**Gallium-doped crystals that contain nitrogen and their change in volume per atom, substitution energy and gap between filled and empty levels**

Table entries give the change in volume per atom, substitution energy and gap between filled and empty levels for 12 gallium-doped crystals that contain nitrogen. These values come from PBEsol calculations carried out in the unnamed plane-wave code.

| crystal | crystal structure | defect | change in volume (%) | substitution energy (eV) | gap between filled and empty levels (eV) |
|---|---|---|---|---|---|
| AlN | wurtzite | Ga-doped, +2.4% biaxial strain in the (0001) plane, cell of 72 atoms | 0.2 | 1.763 | 3.549 |
| SiGeN2O | P2_1 | Ga-doped, cell of 30 atoms | 2.5 | 4.273 | 0.000 |
| YScIn2N4 | R-3m | Ga-doped, cell of 32 atoms | -0.6 | 4.333 | 0.481 |
| Al6C3N2 | R-3m | Ga-doped, cell of 44 atoms | 0.2 | 1.098 | 0.000 |
| Y3InN4 | I4/mmm | Ga-doped, cell of 32 atoms | -0.3 | 0.212 | 0.843 |
| BN | wurtzite | Ga-doped, cell of 72 atoms | 2.3 | 4.615 | 4.924 |
| Si3N4 | P31c | Ga-doped, cell of 28 atoms | 2.1 | 3.859 | 0.000 |
| ZnCN2 | I-42d | Ga-doped, cell of 48 atoms | -0.3 | 1.601 | 0.393 |
| Y2C3N6 | C2/m | Ga-doped, cell of 33 atoms | 2.1 | 3.380 | 0.123 |
| AgBC4N4 | P-43m | Ga-doped, cell of 40 atoms | 5.3 | 1.326 | 4.038 |
| MnSiN2 | Pna2_1 | Ga-doped, cell of 32 atoms | 0.9 | 2.382 | 0.000 |
| CN | Pnnm | Ga-doped, cell of 64 atoms | 3.4 | 4.426 | 0.000 |

Knowing the substitution energy of a crystal in this table says little about its gap between filled and empty levels. Averaged over the 3 crystals that contain silicon, the gap between filled and empty levels is 0.000 eV. The remaining crystals average 1.595 eV. The defect energies are for neutral defects. They refer to atoms exchanged with the pure elements.